**Point defects in crystals that contain silicon: calculated distance to the site's neighbours, change in volume per atom and maximum gap near the Fermi level**

Calculations with the unnamed plane-wave code at the r2SCAN level supply the distance to the site's neighbours, change in volume per atom and maximum gap near the Fermi level of the 14 point defects in crystals that contain silicon assembled in the table.

| crystal | crystal structure | defect | mean distance to neighbours (Å) | change in volume (%) | max. gap near the Fermi level (eV) |
|---|---|---|---|---|---|
| MgSiN2 | Pna2_1 | 6.25% Se | 2.34 | 5.722 | 2.595 |
| Si3Ge2SnN8 | Pm | Hf-doped, cell of 28 atoms | 2.01 | 5.004 | 2.760 |
| Si5GeN8 | I-4 | 10% In | 2.09 | 4.552 | 3.289 |
| Si3SnO8 | P2/m | Sb-doped, cell of 48 atoms | 2.06 | 3.892 | 2.813 |
| SiO2 | rutile | Mg-doped, cell of 48 atoms | 1.94 | 1.957 | 6.326 |
| SiC | P6_3mc | 3.12% P | 2.15 | 1.867 | 1.191 |
| CdSiP2 | I-42d | Pb-doped, cell of 40 atoms | 2.80 | 1.565 | 0.698 |
| MgCdSi2As4 | I-4 | Sn-doped, cell of 40 atoms | 2.67 | 1.415 | 1.015 |
| Si5Ge7 | C2 | 20% Ga | 2.42 | 1.405 | 0.616 |
| HfSi2N4 | Cc | 12.5% O | 1.73 | 0.974 | 1.785 |
| Si3Ge5Sn2 | C2 | Ga-doped, cell of 30 atoms | 2.45 | 0.564 | 0.678 |
| Si | C2/m | Ga-doped, cell of 32 atoms | 2.40 | 0.312 | 0.361 |
| Si5Ge4Sn | Imm2 | S-doped, cell of 50 atoms | 2.53 | 0.277 | 0.256 |
| SiSn | R3m | B-doped, cell of 30 atoms | 2.32 | -2.669 | 0.663 |

The largest distance to the site's neighbours in the set belongs to Pb-doped CdSiP2 (2.80 Å), and the smallest to HfSi2N4 with 12.5% O (1.73 Å). The data suggest that the distance to the site's neighbours is generally smaller in crystals whose maximum gap near the Fermi level is larger. One departure from the trend concerns Si5GeN8 with 10% In and HfSi2N4 with 12.5% O. Although the maximum gap near the Fermi level of Si5GeN8 with 10% In is larger, at 3.289 eV compared with 1.785 eV, its distance to the site's neighbours is larger, 2.09 Å against 1.73 Å. A similar exception appears for Pb-doped CdSiP2 and Ga-doped Si. Here Pb-doped CdSiP2 shows the larger maximum gap near the Fermi level (0.698 eV versus 0.361 eV), and yet the distance to the site's neighbours of Pb-doped CdSiP2, 2.80 Å, is larger than the 2.40 Å obtained for Ga-doped Si.